The mean nearest-neighbour distance, surface energy and work function of 13 films with (100) faces were calculated with LDA, using SIESTA, and are collected in the table.

| crystal | crystal structure | film | mean nearest-neighbour distance (Å) | surface energy (J/m²) | work function (eV) |
|---|---|---|---|---|---|
| NiIrSi2(100) | Pmn2_1 | 3.5 Å | 2.2227 | 2.4 | 4.67 |
| NiGe(100) | Pnma | 8.0 Å | 2.3383 | 2.3 | 4.72 |
| WO2(100) | rutile | 12.3 Å | 1.9273 | 2.3 | 6.00 |
| NiAs2(100) | Pnnm | 7.1 Å | 2.2670 | 1.8 | 4.92 |
| PdSi(100) | P4/nmm | 13.6 Å | 2.4215 | 1.6 | 4.90 |
| TiSiGe(100) | Fdd2 | 4.9 Å | 2.3515 | 1.5 | 4.79 |
| NiPdSi2(100) | P2_1 | 4.5 Å | 2.3613 | 1.2 | 4.99 |
| Ca2Au2Pb(100) | P4/mbm | 4.0 Å | 2.9387 | 1.2 | 3.28 |
| Ag3Sn(100) | Pmmn | 9.6 Å | 2.8799 | 1.0 | 4.74 |
| BaNiAgP2(100) | I-4m2 | 4.1 Å | 2.3982 | 1.0 | 4.47 |
| PdBiSb(100) | P-1 | 8.0 Å | 2.7047 | 0.9 | 4.66 |
| InBi(100) | P4/nmm | 14.7 Å | 3.0654 | 0.6 | 4.18 |
| InSb(100) | I-4m2 | 11.6 Å | 2.9971 | 0.6 | 4.48 |

On the whole, the surface energy is lower where the mean nearest-neighbour distance is larger. The tendency does not hold for PdSi(100) and NiPdSi2(100). Although PdSi(100) has the larger mean nearest-neighbour distance of the two (2.4215 Å, 2.3613 Å), its surface energy of 1.6 J/m² is higher than the 1.2 J/m² of NiPdSi2(100).